Effective hole mass and minimum direct gap of crystals of three elements

Table of effective hole mass and minimum direct gap, calculated with r2SCAN+D3(BJ) in VASP 6.6.1, covering 7 crystals of three elements.

```
crystal	hole mass (mₑ)	minimum direct gap (eV)
P2Te2Se (R-3m)	0.2	0.541
GeSnO3 (C2/m)	0.4	1.225
AsTeI (P3m1)	0.5	1.264
ZrHfSe4 (P2/c)	0.5	0.889
HfTiS4 (P3m1)	0.7	0.781
W2TeS3 (C2/m)	0.8	1.482
KBiO2 (R-3m)	2.1	2.081
```

Of all entries, KBiO2 shows the largest minimum direct gap (2.081 eV) and P2Te2Se the smallest (0.541 eV). The minimum direct gap broadly follows the effective hole mass: a larger effective hole mass usually comes with a larger minimum direct gap. The trend fails for HfTiS4 and GeSnO3. Although the effective hole mass of HfTiS4 is larger (0.7 mₑ, against 0.4 mₑ), its minimum direct gap is smaller, at 0.781 eV against 1.225 eV.